## Table of formation energies for crystals that contain tantalum

The following table gives calculated values for 10 crystals that contain tantalum: the formation energies, obtained with PBE in VASP 6.6.1. The mean atomic mass is not a result of the calculations. It follows directly from the chemical formula.

```
crystal     structure  mean atomic mass (u)  formation energy (eV/atom)
TaNbB2O8        I-4m2                 35.29                       -2.64
TiTaV2C4         P2/m                 47.34                       -0.64
TiTa2CrO8        Imm2                 49.15                       -2.69
ZrTi2TaSi8       C222                 49.38                       -0.52
Ta3NbO8          P2/m                 63.65                       -2.59
TaAl6W           C2/m                 65.84                       -0.22
TiTaSiC        P4/mmm                 67.23                       -0.08
Ta3NbN4          P3m1                 86.47                       -0.78
Ta3Si4Ge2        C222                 88.94                       -0.37
TiTaNbRu9        P4mm                102.61                       -0.16
```

The mean atomic mass mostly follows the formation energy: crystals with a higher formation energy generally show a higher mean atomic mass. Compare TiTaV2C4 with Ta3NbO8: the formation energy is higher for TiTaV2C4 (-0.64 eV/atom) than for Ta3NbO8 (-2.59 eV/atom), while the mean atomic mass of TiTaV2C4 (47.34 u) is lower than that of Ta3NbO8 (63.65 u). This is an exception to the tendency.

Another case is ZrTi2TaSi8 against Ta3NbN4. With -0.52 eV/atom, ZrTi2TaSi8 has a higher formation energy than Ta3NbN4, which has -0.78 eV/atom. Even so, the mean atomic mass of ZrTi2TaSi8, 49.38 u, is lower than that of Ta3NbN4, 86.47 u. Averaged over the 3 crystals that contain oxygen, the formation energy comes to -2.64 eV/atom, compared with -0.40 eV/atom for the rest. TaNbB2O8 and Ta3NbO8 almost share a formation energy (-2.64 eV/atom, -2.59 eV/atom), while their mean atomic mass values, 35.29 u and 63.65 u, lie clearly apart. The highest formation energy belongs to TiTaSiC, at -0.08 eV/atom. The lowest formation energy belongs to TiTa2CrO8, at -2.69 eV/atom.